Volume per atom and density of states near the Fermi level of crystals of four elements

This table gathers calculated volume per atom and density of states near the Fermi level for 12 crystals of four elements. The calculations were done in VASP 6.6.1 with r2SCAN. The column with the mean atomic mass needs no calculation, since the formula fixes it.

| crystal | structure | mean atomic mass (u) | volume per atom (Å³) | DOS within 0.2 eV of the Fermi level (states/eV per atom) |
|---|---|---|---|---|
| TiTa2Nb2Ru5 | P4/mmm | 110.1 | 15.563 | 0.82 |
| CrFeCo2N4 | Cm | 35.2 | 9.550 | 0.68 |
| Ca3Hf3Pb2C2 | P-4m2 | 109.4 | 21.007 | 0.52 |
| HfTi2WSi4 | Pm | 71.3 | 15.038 | 0.48 |
| TiPtIr2Si4 | Pm | 92.5 | 15.209 | 0.44 |
| ZrTaNb2N4 | Pmm2 | 64.3 | 10.964 | 0.35 |
| Ta5AlSiC3 | R3m | 99.6 | 13.410 | 0.34 |
| KWN2F | P4/mmm | 54.0 | 13.185 | 0.29 |
| Cd2Cu2AsP | P-6m2 | 76.3 | 17.820 | 0.27 |
| BaSrNb2O6 | Fm-3m | 50.7 | 13.483 | 0.26 |
| PtIrSiGe | Pm | 122.0 | 15.299 | 0.14 |
| Ca2ScVO6 | P4/mmm | 27.2 | 11.943 | 0.09 |

Ca3Hf3Pb2C2 has the largest volume per atom here, 21.007 Å³, while CrFeCo2N4 has the smallest volume per atom, 9.550 Å³. On the whole, the volume per atom goes up with the mean atomic mass: where the mean atomic mass is higher, the volume per atom tends to be larger too. ZrTaNb2N4 and BaSrNb2O6 go against this. Although ZrTaNb2N4 has the higher mean atomic mass of the two, 64.3 u against 50.7 u, its volume per atom is smaller, 10.964 Å³ against 13.483 Å³. A similar exception appears for Ta5AlSiC3 and HfTi2WSi4. Here the mean atomic mass of Ta5AlSiC3 is higher, 99.6 u against 71.3 u for HfTi2WSi4, but the volume per atom of Ta5AlSiC3 is smaller: 13.410 Å³ compared with 15.038 Å³.